**Table of gap between filled and empty levels and defect formation energy for point defects in crystals that contain germanium**

The table below lists the gap between filled and empty levels and defect formation energy of 8 point defects in crystals that contain germanium, which we calculate with PBE in SIESTA 5.4.2.

```
crystal,crystal structure,defect,gap between filled and empty levels (eV),defect formation energy (eV)
Si5GeN8,I-4,"Ge-on-Si antisite (site 1 of 2), cell of 28 atoms",3.317,2.513
Hf4Si2GeSnO16,P-4m2,"Sn-on-Hf antisite (site 3 of 3), cell of 24 atoms",2.469,6.897
GeSb2Te4,–,"Te vacancy (next to 3 Ge and 3 Sb), sheet, cell of 27 atoms",0.289,1.526
SiGe4Sn3,Cm,"Sn-on-Si antisite, −0.5% biaxial strain in the (11-20) plane, cell of 32 atoms",0.045,-0.257
Si7Ge2Sn,R3m,"F interstitial, cell of 31 atoms",0.000,-1.888
Si5Ge6Sn,Pm,"Ge vacancy (site 5 of 6), cell of 23 atoms",0.000,3.132
Hf2SiGeO8,I-4,"Hf vacancy (site 2 of 2), cell of 23 atoms",0.000,17.244
Si13Ge,R3m,"Si vacancy (site 3 of 13), cell of 41 atoms",0.000,3.264
```

Sorting by defect formation energy does not bring the gap between filled and empty levels values into any clear order.

We treat the defects as neutral and compute their energies for atom exchange with the pure elements.